# Calculated volume per atom and density of crystals that contain oxygen

The table below lists the volume per atom and density of 15 crystals that contain oxygen, all calculated with PBE in the unnamed plane-wave code.

| crystal | structure | volume per atom (Å³) | density (g/cm³) |
|---|---|---|---|
| Ta4O | P6/mmm | 21.20 | 11.59 |
| Bi4O | R-3m | 26.29 | 10.76 |
| Cd2HgO3 | P-3m1 | 14.01 | 9.35 |
| In3O | Cu3Au type | 22.11 | 6.77 |
| Sn3O2 | P-3m1 | 19.75 | 6.53 |
| ZnCd3O4 | P-43m | 15.61 | 6.20 |
| Zn3O | P3m1 | 14.31 | 6.15 |
| FeO | C2/m | 10.92 | 5.46 |
| In2GeO3 | P4/mmm | 18.91 | 5.13 |
| InCdS2O | P4/mmm | 21.23 | 4.81 |
| Al2O3 | Pbcn | 8.57 | 3.95 |
| AlO | CsCl type | 10.62 | 3.36 |
| Sr3O | Cu3Au type | 36.16 | 3.20 |
| Sr3Ti2O3 | P6/mmm | 27.29 | 3.09 |
| Sr4O3 | P6/mmm | 39.48 | 2.39 |

Within this set, the volume per atom and the density do not follow each other in any clear way. Dividing the mean atomic mass by the volume per atom gives the density. When these are expressed in u and Å³, the result times 1.6605 is the density in g/cm³. With 39.48 Å³, Sr4O3 shows the largest volume per atom of the set, whereas Al2O3, at 8.57 Å³, shows the smallest volume per atom. Close in volume per atom (21.20 Å³ and 21.23 Å³), the crystals Ta4O and InCdS2O are far apart in density, at 11.59 g/cm³ and 4.81 g/cm³. Averaged over the 3 crystals that contain strontium, the volume per atom is 34.31 Å³. For the remaining crystals the mean is 16.96 Å³.